**Crystals of space group P2/c that contain oxygen compared by mean nearest-neighbour distance and effective electron mass**

We calculate the mean nearest-neighbour distance and effective electron mass of 8 crystals of space group P2/c that contain oxygen. We use r2SCAN and run the calculations in VASP. The table below shows the results.

| crystal | mean nearest-neighbour distance (Å) | electron mass (mₑ) |
|---|---|---|
| LaScAg2O4 | 2.106 | 0.677 |
| TaBi2AsO8 | 1.873 | 0.759 |
| TaBi2PO8 | 1.803 | 0.807 |
| TaBi2SbO8 | 1.952 | 1.132 |
| LaTaO4 | 2.007 | 1.632 |
| ScNbO4 | 1.944 | 1.722 |
| YTaO4 | 1.979 | 1.743 |
| AlAgMo2O8 | 1.850 | 2.454 |

LaScAg2O4 has the largest mean nearest-neighbour distance in the table, at 2.106 Å. TaBi2PO8 has the smallest, at 1.803 Å. In this table the mean nearest-neighbour distance and the effective electron mass show no clear relation. Replace one element by the next one down its group: TaBi2PO8 1.803 Å, TaBi2AsO8 1.873 Å, TaBi2SbO8 1.952 Å. The mean nearest-neighbour distance increases at each step.